For each of 10 films that contain gallium, the electron affinity, ionisation energy and minimum direct gap were calculated using HSEsol as implemented in VASP, and the results are collected in the following table. Structural relaxation had been carried out with PBEsol before the present calculations.

| crystal | crystal structure | film | electron affinity (eV) | ionisation energy (eV) | minimum direct gap (eV) |
|---|---|---|---|---|---|
| GaN(110) | – | 8 Å, Ga at the surface | 4.908 | 5.1 | 0.413 |
| Ga2In2SbAsN2(11-20) | – | 7 Å, Sb at the surface | 4.353 | 4.8 | 0.553 |
| GaInAs2(100) | Pmn2_1 | 6.2 Å | 4.520 | 5.4 | 0.919 |
| GaIn3N4(010) | Cm | 8.6 Å | 4.644 | 6.1 | 1.484 |
| GaIn2As3(100) | I-4m2 | 8.4 Å | 3.816 | 5.3 | 1.503 |
| GaInS2(100) | Pmn2_1 | 5.7 Å | 4.952 | 6.3 | 1.518 |
| Sc2Ga3N5(110) | – | 8 Å, Sc at the surface | 1.964 | 3.5 | 1.526 |
| AlGa3InAs5(010) | Imm2 | 8.1 Å | 3.862 | 5.4 | 1.786 |
| GaAs(110) | zinc blende | 8.0 Å | 3.813 | 5.4 | 1.992 |
| GaCuSe2(110) | I-42d | 4.0 Å | 3.474 | 6.3 | 2.810 |

- Across the table, the minimum direct gap is largest for GaCuSe2(110) (2.810 eV) and smallest for GaN(110) (0.413 eV).
- There is a general tendency for the minimum direct gap to decrease as the electron affinity increases.
- GaInS2(100) and Ga2In2SbAsN2(11-20) provide a counterexample. The electron affinity of GaInS2(100) is larger (4.952 eV against 4.353 eV), but the minimum direct gap of GaInS2(100) is larger (1.518 eV against 0.553 eV).
- A comparison of GaAs(110) with Sc2Ga3N5(110) gives a further counter-example. Despite its larger electron affinity (3.813 eV, against 1.964 eV for Sc2Ga3N5(110)), GaAs(110) shows a minimum direct gap of 1.992 eV, which is larger than the value of 1.526 eV obtained for Sc2Ga3N5(110).
- The 4 crystals that contain nitrogen have a mean minimum direct gap of 0.994 eV, compared with 1.755 eV for the remainder.